Here are the calculated band gap, formation energy, mean nearest-neighbour distance and maximum zone-centre phonon frequency without LO shift of 12 crystals that contain magnesium. Method: PBEsol, run in the unnamed code.

```
crystal             band gap (eV)  formation energy (eV/atom)  mean nearest-neighbour distance (Å)  max. phonon at Γ, no LO shift (cm⁻¹)
MgVO3 (Cmcm)                0.900                       -2.57                               1.8216                                 980.1
MgZrF6 (R-3)                6.939                       -3.69                               1.9897                                 645.8
La2MgTiO6 (R-3)             3.269                       -3.34                               2.0443                                 718.6
Mg2ZnHgO4 (P4mm)            0.000                       -1.67                               2.0566                                 556.0
MgPbO3 (R3c)                0.996                       -1.66                               2.0762                                 563.2
MgTi6AlC2 (P4/mmm)          0.000                       -0.52                               2.2524                                 687.1
Mg2Hg2TeSe3 (R3m)           0.000                       -0.61                               2.6197                                 301.6
NaMgP (P6_3mc)              0.793                       -0.44                               2.6410                                 364.2
MgHg3Te4 (P-43m)            0.000                       -0.30                               2.8033                                 240.6
Ca2MgTe3 (Cc)               2.746                       -1.16                               2.8716                                 241.8
La2Mg17 (R-3m)              0.000                       -0.07                               3.0270                                 323.4
Li7Mg (P-6m2)               0.000                       -0.02                               3.0272                                 326.0
```

Crystals with a higher maximum zone-centre phonon frequency without LO shift mostly have a smaller mean nearest-neighbour distance. Li7Mg and MgHg3Te4 break the trend. With 326.0 cm⁻¹, the maximum zone-centre phonon frequency without LO shift of Li7Mg is higher than the 240.6 cm⁻¹ of MgHg3Te4. The mean nearest-neighbour distance of Li7Mg is larger, though: 3.0272 Å against 2.8033 Å. Across the table, the maximum zone-centre phonon frequency without LO shift ranges from 240.6 cm⁻¹ for MgHg3Te4 to 980.1 cm⁻¹ for MgVO3. The mean maximum zone-centre phonon frequency without LO shift is 704.5 cm⁻¹ for the 4 crystals that contain oxygen and 391.3 cm⁻¹ for the rest.

These results say nothing about whether all the crystals can be made. Some exist only in calculations.